## Energy above the bulk and maximum atomic spin moment of sheets that contain cobalt

The following values of the energy above the bulk and maximum atomic spin moment refer to 16 sheets that contain cobalt and were obtained from rev-vdW-DF2 calculations performed with VASP.

```
crystal             form  energy above the bulk (J/m²)  max. spin moment of an atom (μB)
CoAs2PCl2   single layer                          0.22                               1.5
CoNiI4          2 layers                          0.27                               1.1
CoC2S2N2    single layer                          0.26                               0.8
CoMoSe2S2   single layer                          0.44                               0.7
CoSnCl6         2 layers                          0.21                               2.5
CoH2O2          4 layers                          0.55                               2.6
CoBi2Se4        2 layers                          0.33                               0.9
CoI2O8      single layer                          0.23                               0.1
CoSb2Te4        2 layers                          0.40                               0.8
CdCoCl4         2 layers                          0.22                               2.5
CoI2            4 layers                          0.30                               0.9
Cr3CoS4Br4      2 layers                          0.28                               2.8
CoCl2           4 layers                          0.24                               2.5
FeCoP2S6    single layer                          0.32                               3.1
CoO2            3 layers                          0.38                               0.6
CoNiBr4         2 layers                          0.26                               2.4
```

For this set of crystals, knowing the energy above the bulk gives little indication of the maximum atomic spin moment. At the upper end of the energy above the bulk values stands CoH2O2, with 0.55 J/m². At the lower end stands CoSnCl6, with 0.21 J/m².